Crystals of space group C2/m: densities of states near the Fermi level

Calculated with PBE in Quantum ESPRESSO 7.5, the densities of states near the Fermi level of 15 crystals of space group C2/m are collected in the table below. PBEsol was used beforehand to relax the crystal structures. Mean atomic masses in the table follow from the formulas and are not results of the calculations.

| crystal | mean atomic mass (u) | DOS within 0.2 eV of the Fermi level (states/eV per atom) |
|---|---|---|
| NiPtRu2 | 113.98 | 1.414 |
| Ti2W3 | 129.45 | 1.100 |
| NbPt2Te2Se4 | 117.13 | 0.749 |
| BaNi2As2 | 80.91 | 0.696 |
| TaNbMo2 | 116.44 | 0.656 |
| Rh3Te4 | 117.02 | 0.549 |
| Ni3Se4 | 70.28 | 0.543 |
| W2Mo3 | 131.11 | 0.541 |
| Al4Ni3 | 40.57 | 0.495 |
| Al4Pt3 | 99.02 | 0.381 |
| Al5NiCu2Rh2 | 52.65 | 0.310 |
| Al2Cu | 39.17 | 0.306 |
| AlCo2AgO4 | 39.59 | 0.301 |
| WN | 98.92 | 0.198 |
| ZrTiC2 | 40.78 | 0.151 |

Where the density of states near the Fermi level is higher, the mean atomic mass tends to be higher too. One exception is NiPtRu2: its density of states near the Fermi level is higher than that of W2Mo3 (1.414 states/eV per atom against 0.541 states/eV per atom), yet its mean atomic mass is lower (113.98 u against 131.11 u). With almost equal density of states near the Fermi level (0.543 states/eV per atom for Ni3Se4, 0.541 states/eV per atom for W2Mo3), the two still differ clearly in mean atomic mass: 70.28 u and 131.11 u.